Density and volume per atom of crystals of space group P4mm that contain oxygen

The density and volume per atom tabulated here were calculated for 11 crystals of space group P4mm that contain oxygen. The calculations used PET-MAD-S 1.6 and were run in UPET 0.3.1. The mean atomic mass is not a calculated result but follows directly from the chemical formula.

```
crystal     density (g/cm³)  volume per atom (Å³)  mean atomic mass (u)
CrTeO6                 4.44                 12.88                 34.45
Sr2ZrTiO6              5.15                 13.22                 41.03
BaSrTi2O6              5.57                 12.43                 41.67
Ba2SrTi3O9             5.71                 12.61                 43.32
K2TaNbO6               5.76                 12.92                 44.80
Mg2ZnHgO4              6.90                 11.38                 47.32
CaZr3Pb2O9             6.68                 14.45                 58.14
Ta3SbO10               5.28                 18.52                 58.90
W2SO5                  5.50                 18.11                 59.97
TiSnPb2O6              8.49                 13.25                 67.70
HfPbO3                10.08                 14.28                 86.74
```

At 10.08 g/cm³, the density of HfPbO3 exceeds that of every other entry, and at 4.44 g/cm³, the density of CrTeO6 is below all the rest. Crystals with a higher mean atomic mass tend, on the whole, to have a higher density as well. An exception is Ta3SbO10 compared with Ba2SrTi3O9: although the mean atomic mass of Ta3SbO10 is higher (58.90 u against 43.32 u), its density is lower (5.28 g/cm³ against 5.71 g/cm³). Despite its heavier atoms, Ta3SbO10 is less dense than Ba2SrTi3O9, since its volume per atom of 18.52 Å³ exceeds the 12.61 Å³ of Ba2SrTi3O9 by enough to outweigh the difference in mass. Likewise, W2SO5 has a higher mean atomic mass than K2TaNbO6 (59.97 u and 44.80 u respectively), whereas its density, at 5.50 g/cm³, is lower than that of K2TaNbO6, at 5.76 g/cm³. Volume per atom decides the comparison here. At 18.11 Å³ for W2SO5 and 12.92 Å³ for K2TaNbO6, it more than offsets the heavier atoms of W2SO5, which is why W2SO5 is less dense.